# Calculated longitudinal speed of sound, maximum zone-centre phonon frequency without LO shift and elastic constant C11 of crystals that contain vanadium

The following table gives the longitudinal speed of sound, maximum zone-centre phonon frequency without LO shift and elastic constant C11 of 10 crystals that contain vanadium, as calculated with LDA in SIESTA 5.4.2.

| crystal | longitudinal speed of sound (km/s) | max. phonon at Γ, no LO shift (cm⁻¹) | C11 (GPa) |
|---|---|---|---|
| VRuSi (half-Heusler) | 6.1 | 299 | 238 |
| TiVN2 (P-3m1) | 10.0 | 629 | 536 |
| VIrSi (half-Heusler) | 5.8 | 325 | 306 |
| Sr2VAlO6 (Fm-3m) | 8.3 | 834 | 343 |
| VWN2 (P-3m1) | 7.8 | 657 | 653 |
| TaVN2 (P-3m1) | 7.7 | 611 | 569 |
| VN (rock salt) | 9.7 | 421 | 739 |
| VGe2Sb (R3m) | 4.0 | 264 | 107 |
| NbVN2 (P-3m1) | 9.2 | 623 | 538 |
| VFeSb (half-Heusler) | 6.1 | 295 | 346 |

A tendency was apparent for the maximum zone-centre phonon frequency without LO shift to be higher in crystals whose longitudinal speed of sound was higher. A comparison of VN and VWN2 gave a contrary result: VN had a higher longitudinal speed of sound (9.7 km/s, against 7.8 km/s for VWN2), but its maximum zone-centre phonon frequency without LO shift was lower (421 cm⁻¹, against 657 cm⁻¹). Another exception involved TiVN2 and Sr2VAlO6. Although TiVN2 had the higher longitudinal speed of sound, at 10.0 km/s against 8.3 km/s for Sr2VAlO6, its maximum zone-centre phonon frequency without LO shift of 629 cm⁻¹ was lower than the 834 cm⁻¹ found for Sr2VAlO6. The highest longitudinal speed of sound in the table was found for TiVN2 (10.0 km/s), the lowest for VGe2Sb (4.0 km/s).